Calculated band gaps for crystals that contain antimony

Using CP2K and optB88-vdW, I worked out the band gaps of 7 crystals that contain antimony. The results are gathered in the table. The geometries were relaxed beforehand, using LDA. No calculation lies behind the mean atomic mass. The formula fixes it.

```
crystal      structure  mean atomic mass (u)  band gap (eV)
GaIn2Sb3          P3m1                 110.8           0.00
GaAlSb2          P-4m2                  85.1           0.52
GaAlSb2            R3m                  85.1           0.42
GaAlSb2          F-43m                  85.1           0.41
GaAlSb2           Ima2                  85.1           0.50
Al2In2SbAs3         Pm                  78.8           0.51
SbPO5             C2/c                  33.2           3.00
```

Of all the crystals in the table, SbPO5 has the largest band gap, 3.00 eV. The smallest band gap, 0.00 eV, belongs to GaIn2Sb3. I see a general tendency for the mean atomic mass to be lower when the band gap is larger. It is a tendency, not a law. The tendency does not hold for GaAlSb2 (P-4m2) compared with Al2In2SbAs3. Although the band gap of GaAlSb2 (P-4m2) is larger (0.52 eV against 0.51 eV), its mean atomic mass, 85.1 u, is higher than the 78.8 u of Al2In2SbAs3.